Calculated Young's modulus, heat capacity at 300 K and density of crystals that contain magnesium

I used Quantum ESPRESSO 7.5 with PBEsol to calculate the Young's modulus, heat capacity at 300 K and density of 8 crystals that contain magnesium. The table collects the results.

\begin{tabular}{lrrr}
\hline
crystal & Young's modulus (GPa) & isobaric heat capacity at 300 K (J/(K·mol of atoms)) & density (g/cm³) \\
\hline
Mg4SiGe (P4/mmm) & 102.7 & 23 & 2.578 \\
MgO (zinc blende) & 121.4 & 18 & 2.794 \\
MgSe (wurtzite) & 39.4 & 23 & 3.290 \\
Mg5Se4S (Immm) & 112.4 & 24 & 3.966 \\
MgZnO2 (Cm) & 114.3 & 19 & 4.271 \\
MgCdTe2 (P-4m2) & 34.4 & 24 & 4.808 \\
MgHgTe2 (P-4m2) & 33.8 & 24 & 5.858 \\
MgHg (CsCl type) & 39.2 & 25 & 9.201 \\
\hline
\end{tabular}

The density ranges from 2.578 g/cm³ for Mg4SiGe to 9.201 g/cm³ for MgHg. Crystals with a higher heat capacity at 300 K mostly have a higher density as well. I note Mg4SiGe and MgZnO2 as one departure from the rule. The heat capacity at 300 K of Mg4SiGe (23 J/(K·mol of atoms)) is higher than that of MgZnO2 (19 J/(K·mol of atoms)), and still its density, 2.578 g/cm³, is lower than 4.271 g/cm³.